**Density of states near the Fermi level and Fermi velocity across crystals of two elements**

We calculated density of states near the Fermi level and Fermi velocity for 14 crystals of two elements with LAK, using VASP. The table gives the results. The underlying structures come from a prior relaxation with PBE. Mean atomic masses follow from the chemical formulas and are not results of the calculations.

```
crystal  structure  mean atomic mass (u)  DOS within 0.2 eV of the Fermi level (states/eV per atom)  mean Fermi velocity (×10⁵ m/s)
DyBi     CsCl type                185.74                                                       4.25                             0.9
NiPt     CsCl type                126.89                                                       1.49                             3.6
CuW         P4/mmm                123.69                                                       0.80                             4.6
DyBi     NiAs type                185.74                                                       0.79                             1.1
Si2Sn       P6/mmm                 58.29                                                       0.52                            11.5
CoCu       WC type                 61.24                                                       0.43                             5.8
CoCu     NiAs type                 61.24                                                       0.42                             5.9
AgSn2       P6/mmm                115.10                                                       0.38                             9.8
MoP        WC type                 63.46                                                       0.36                             6.4
CrSe     NiAs type                 65.48                                                       0.36                             3.3
AgAu     NiAs type                152.42                                                       0.27                             9.2
Al2Ni         Immm                 37.55                                                       0.26                             7.5
MgAg3         Cmmm                 86.98                                                       0.26                            11.8
SiC        WC type                 20.05                                                       0.26                            11.7
```

The density of states near the Fermi level and the Fermi velocity largely run against each other: a higher density of states near the Fermi level usually comes with a lower Fermi velocity. Si2Sn departs from this. Its density of states near the Fermi level is higher than that of CrSe (0.52 states/eV per atom against 0.36 states/eV per atom), yet its Fermi velocity is higher (11.5 ×10⁵ m/s against 3.3 ×10⁵ m/s). The highest Fermi velocity is found for MgAg3 and the lowest Fermi velocity for DyBi (CsCl type), at 11.8 ×10⁵ m/s and 0.9 ×10⁵ m/s.